Crystals that contain carbon and their calculated mean nearest-neighbour distance, transverse speed of sound and heat capacity at 300 K

The table below lists the mean nearest-neighbour distance, transverse speed of sound and heat capacity at 300 K of 7 crystals that contain carbon, all of which were calculated with r2SCAN in VASP.

| crystal | structure | mean nearest-neighbour distance (Å) | transverse speed of sound (km/s) | isobaric heat capacity at 300 K (J/(K·mol of atoms)) |
|---|---|---|---|---|
| Mo3P2C | R32 | 2.35 | 4.35 | 21 |
| Mo3PC2 | R32 | 2.25 | 4.79 | 20 |
| Si7C | Amm2 | 2.14 | 5.53 | 19 |
| GeC | zinc blende | 1.98 | 5.23 | 16 |
| GeSiC2 | P-4m2 | 1.91 | 6.22 | 15 |
| Si3GeC4 | P-43m | 1.90 | 6.94 | 14 |
| SiC | P6_3mc | 1.88 | 7.96 | 13 |

The highest transverse speed of sound in the table belongs to SiC (7.96 km/s), and the lowest to Mo3P2C (4.35 km/s). There is a general tendency for the transverse speed of sound to be lower where the mean nearest-neighbour distance is larger, even if not every crystal follows it. The comparison between Si7C and GeC runs the other way. Although the mean nearest-neighbour distance of Si7C is larger, at 2.14 Å against 1.98 Å, its transverse speed of sound is higher, at 5.53 km/s against 5.23 km/s. Taking the mean transverse speed of sound separately, we obtain 6.66 km/s for the 4 crystals that contain silicon and 4.79 km/s for all others.